Calculated formation energy, mean nearest-neighbour distance and density of crystals that contain tantalum

The table lists the formation energy, mean nearest-neighbour distance and density of 13 crystals that contain tantalum, calculated with r2SCAN in VASP. The mean atomic mass is given by the composition alone and requires no calculation of the crystal.

| crystal | structure | mean atomic mass (u) | formation energy (eV/atom) | mean nearest-neighbour distance (Å) | density (g/cm³) |
|---|---|---|---|---|---|
| HfTi2TaO8 | C2/m | 48.6 | -3.3899 | 1.99 | 7.086 |
| TaVO4 | Pmmm | 49.3 | -2.8354 | 1.98 | 7.364 |
| TaNbVC3 | C2/m | 60.1 | -0.6412 | 2.14 | 9.512 |
| Ta2Nb3N5 | Cm | 71.1 | -1.3711 | 2.22 | 10.883 |
| Ta2Nb3P5 | R-3m | 79.5 | -0.6131 | 2.52 | 8.174 |
| Ta2NbC3 | P-3m1 | 81.8 | -0.7190 | 2.23 | 12.145 |
| TaVN | Cm | 82.0 | -1.0195 | 2.03 | 11.386 |
| HfTaSi3Ge | Cm | 86.1 | -0.3413 | 2.55 | 8.981 |
| Ta5NbN6 | Cm | 90.1 | -1.3748 | 2.08 | 13.098 |
| TaNbAsP | Cm | 94.9 | -0.8763 | 2.56 | 9.472 |
| HfTaC2 | Cm | 95.9 | -0.9878 | 2.26 | 13.591 |
| TaTl3Se4 | I-43m | 138.7 | -0.7149 | 2.72 | 7.268 |
| Ta3Sb | Pm-3n | 166.2 | -0.1513 | 2.72 | 15.035 |

Crystals with a larger mean nearest-neighbour distance generally have a higher formation energy as well. TaNbAsP has a larger mean nearest-neighbour distance than TaNbVC3 (2.56 Å against 2.14 Å), yet its formation energy is lower, at -0.8763 eV/atom against -0.6412 eV/atom.